### Values of band gaps for crystals of space group Imma

The table below lists the band gaps of 8 crystals of space group Imma, calculated with LDA (VWN) in FLEUR. Before these calculations, all structures had been relaxed using PBEsol. As a quantity determined by the formula, the mean atomic mass is not among the calculated results.

| crystal | band gap (eV) | mean atomic mass (u) |
|---|---|---|
| ZrHfSi2S2 | 0.00 | 65 |
| ZrWMo | 0.00 | 124 |
| ZnInPt | 0.00 | 125 |
| WMo | 0.00 | 140 |
| ZnCdSnO4 | 0.42 | 51 |
| AlGaH6 | 0.81 | 13 |
| K2Mg2SbAs | 1.10 | 54 |
| Ge2SiN4 | 2.27 | 33 |

A larger band gap tends to go with a lower mean atomic mass, although the relation is not strict. Compared with ZnCdSnO4, K2Mg2SbAs has a larger band gap (1.10 eV versus 0.42 eV) but a higher mean atomic mass (54 u versus 51 u), contrary to the general pattern.